# Computed maximum atomic spin moment and gap between filled and empty levels, point defects in crystals that contain oxygen

For 10 point defects in crystals that contain oxygen I calculated the maximum atomic spin moment and gap between filled and empty levels with r2SCAN+rVV10, using VASP 6.6.1. The results are in the table. Before these calculations I had relaxed all crystal structures with PBE.

```
crystal	crystal structure	defect	max. spin moment of an atom (μB)	gap between filled and empty levels (eV)
ZrO2	Pbcn	Zr interstitial, cell of 25 atoms	0.653	0.265
Si3GeO8	P2/m	12.5% N	0.600	1.420
ZrHfO4	P-4m2	Hf vacancy, cell of 23 atoms	0.658	0.856
Hf2TiVO8	P2/m	V-on-Hf antisite, cell of 24 atoms	1.054	0.616
HfO2	P4_2/nmc	La-doped, +0.75% biaxial strain in the (001) plane, cell of 24 atoms	0.109	0.000
Al3GaO6	R-3	Al vacancy (site 1 of 2), cell of 39 atoms	0.296	0.045
Hf2GeSnO8	Cmm2	Hf vacancy (site 2 of 2), cell of 23 atoms	0.652	0.000
YScB2O6	R-3	B vacancy, cell of 39 atoms	0.552	0.000
Al2O3	Pnnm	8.33% P	0.362	1.338
HfSiGe2O8	P2	Ge vacancy (site 2 of 2), cell of 23 atoms	0.661	0.000
```

In this set, knowing the maximum atomic spin moment of a crystal tells me little about its gap between filled and empty levels. Similar maximum atomic spin moment does not mean similar gap between filled and empty levels here: the Hf vacancy in ZrHfO4 (0.658 μB, 0.856 eV) and the Ge vacancy in HfSiGe2O8 (0.661 μB, 0.000 eV).